This brief collects calculated values of maximum zone-centre phonon frequency without LO shift and mean nearest-neighbour distance for 16 crystals of four elements. All calculations were done with PBEsol in the unnamed code.

```
crystal	structure	max. phonon at Γ, no LO shift (cm⁻¹)	mean nearest-neighbour distance (Å)
LiCSN	R3m	2166.77	1.4781
TiSi4GeN8	Pm	1005.77	1.7534
Li2WSnO6	P4/m	862.36	2.0016
Ba2YNbO6	Fm-3m	805.09	2.2083
ScAlBi2O6	P-6m2	789.26	2.0436
ZrTiPb2O6	I4/m	787.15	2.1097
Ti2SnPb3O9	Cmmm	773.11	2.0892
Ba2TiMoO6	Fm-3m	705.20	2.1575
Nb2W2CN	P4mm	650.52	2.1531
Zr2NbC2N	P-3m1	613.99	2.2687
HfTi2NbN4	C2/m	589.22	2.1174
Al2TeSeS	Cc	455.14	2.3720
ZrTiCo2Bi2	P-4m2	251.84	2.6132
Cu2ZnSnSe4	I-42m	222.58	2.4173
MgSnPbBr6	P312	201.49	2.7595
ZnPb3Te2Se2	R3m	144.61	2.9541
```

At 2.9541 Å, the mean nearest-neighbour distance of ZnPb3Te2Se2 is the largest in the set. At the other end is LiCSN, with 1.4781 Å. On the whole, the maximum zone-centre phonon frequency without LO shift and the mean nearest-neighbour distance move in opposite directions: a higher maximum zone-centre phonon frequency without LO shift mostly goes with a smaller mean nearest-neighbour distance. The trend does not hold for Ba2YNbO6 and Ti2SnPb3O9. Although Ba2YNbO6 has a higher maximum zone-centre phonon frequency without LO shift (805.09 cm⁻¹ versus 773.11 cm⁻¹), its mean nearest-neighbour distance is larger, at 2.2083 Å compared with 2.0892 Å.